# Values of band gap and electron affinity for a set of films with (010) faces

Below are the band gap and electron affinity of 8 films with (010) faces, all calculated with PBEsol in VASP.

```
crystal           crystal structure    film  band gap (eV)  electron affinity (eV)
LaBO3(010)                     Pnma   7.6 Å          3.527                   2.799
LaCN2Cl(010)                 P2_1/m   6.0 Å          2.926                   2.811
Al2O3(010)                     Pbcn   4.8 Å          2.390                   3.876
Zn5TeSeS3(010)                 Imm2   7.9 Å          1.493                   3.664
Cd4Te2SeS(010)                   Cm  11.0 Å          1.172                   4.254
MgZnO2(010)                    C2/m   6.0 Å          1.017                   3.908
Ga3InSb2AsP(010)                 Cm   8.4 Å          0.847                   3.992
AlGa2As2P(010)                 Imm2  17.8 Å          0.800                   4.351
```

On the whole, the electron affinity falls as the band gap rises in this table. Compare Al2O3(010) with Zn5TeSeS3(010). The band gap of Al2O3(010) is larger (2.390 eV against 1.493 eV), and still its electron affinity of 3.876 eV is larger than that of Zn5TeSeS3(010), which is 3.664 eV. AlGa2As2P(010) has the largest electron affinity in the table, at 4.351 eV, and LaBO3(010) the smallest, at 2.799 eV.